Silicon-doped crystals that contain carbon compared by distance to the site's neighbours and gap between filled and empty levels

These 9 silicon-doped crystals that contain carbon are listed with their distance to the site's neighbours and gap between filled and empty levels, which we calculated with r2SCAN in the unnamed plane-wave code.

| crystal | crystal structure | defect | mean distance to neighbours (Å) | gap between filled and empty levels (eV) |
|---|---|---|---|---|
| In2CS | R3m | Si-doped, cell of 52 atoms | 1.79 | 0.0 |
| Al2TeC | R3m | Si-doped, cell of 64 atoms | 1.81 | 0.0 |
| Y2CS | R-3m | Si-doped, cell of 28 atoms | 2.74 | 0.0 |
| C | – | Si-doped, sheet, cell of 32 atoms | 1.75 | 0.1 |
| Ge3C5 | P-43m | Si-doped, cell of 64 atoms | 1.88 | 1.3 |
| CaC2 | C2/m | Si-doped, cell of 72 atoms | 1.67 | 1.4 |
| CsAgC2 | P4_2/mmc | Si-doped, cell of 32 atoms | 1.66 | 1.9 |
| LiC2O2 | C2/m | Si-doped, cell of 50 atoms | 1.55 | 1.9 |
| Y2CN2O2 | P6_3/mmc | Si-doped, cell of 42 atoms | 1.57 | 2.4 |

On the whole, the crystals with a larger gap between filled and empty levels are the ones with a smaller distance to the site's neighbours. Compare Si-doped Ge3C5 and Si-doped In2CS. The gap between filled and empty levels of Si-doped Ge3C5 is larger (1.3 eV against 0.0 eV), but its distance to the site's neighbours is larger (1.88 Å against 1.79 Å).